Listed below are 10 crystals of three elements with their effective electron mass and band gap, as computed with r2SCAN+D3(BJ) in VASP 6.6.1. The crystal structures were relaxed beforehand with PBE+D3(BJ), a different method from the one used for these values. The mean atomic mass is not a result of the calculations. It follows from the chemical formula.

```
crystal           electron mass (mₑ)  mean atomic mass (u)  band gap (eV)
La2SeS2 (P-3m1)                 0.73                    84           1.98
BiSbI6 (R-3)                    0.70                   137           2.35
ZnSnO2 (P4mm)                   0.53                    54           1.72
GeSnS4 (P2/m)                   0.50                    53           1.09
Cd2I3Cl (R-3m)                  0.44                   107           2.31
SnPb3I8 (P2/m)                  0.36                   146           2.33
Sn2SeS3 (Pmc2_1)                0.33                    69           0.99
SiPbP2 (P3m1)                   0.32                    74           0.36
Sn3Se5S (R3)                    0.29                    87           0.74
GaInSe2 (P-6m2)                 0.12                    86           0.90
```

The effective electron mass ranges from 0.12 mₑ for GaInSe2 to 0.73 mₑ for La2SeS2. Crystals with a larger band gap generally have a larger effective electron mass as well. Although SnPb3I8 has a larger band gap than ZnSnO2 (2.33 eV and 1.72 eV), its effective electron mass of 0.36 mₑ is smaller than the 0.53 mₑ of ZnSnO2.